For a first look at crystals of four elements, the table shows the elastic constant C44 and volume per atom of 8 of them, as calculated with PET-MAD-S 1.6 in UPET 0.3.1.

| crystal | C44 (GPa) | volume per atom (Å³) |
|---|---|---|
| Al3In3Sb4N2 (P3m1) | 21.00 | 25.018 |
| HfGaP2F (P-6m2) | 29.20 | 18.760 |
| HfWCN (P4/mmm) | 60.96 | 11.013 |
| Na4MgTe2Br2 (I4/mmm) | 14.90 | 27.139 |
| ZrHfGe2S8 (P422) | 42.14 | 19.277 |
| TaNb2Si3C6 (P3m1) | 87.95 | 12.260 |
| NbVRuC (P-6m2) | 32.43 | 12.574 |
| Rb2CaZnBr6 (Fm-3m) | 12.22 | 32.355 |

The elastic constant C44 runs from 12.22 GPa for Rb2CaZnBr6 up to 87.95 GPa for TaNb2Si3C6. As a general tendency, the elastic constant C44 is lower where the volume per atom is larger. The trend is not followed by ZrHfGe2S8 and HfGaP2F. The volume per atom of ZrHfGe2S8 is larger (19.277 Å³, against 18.760 Å³ for HfGaP2F), while the elastic constant C44 of ZrHfGe2S8, at 42.14 GPa, is higher than the 29.20 GPa of HfGaP2F. The crystals that contain carbon, 3 in all, have a mean elastic constant C44 of 60.45 GPa, while the other crystals have a mean of 23.89 GPa.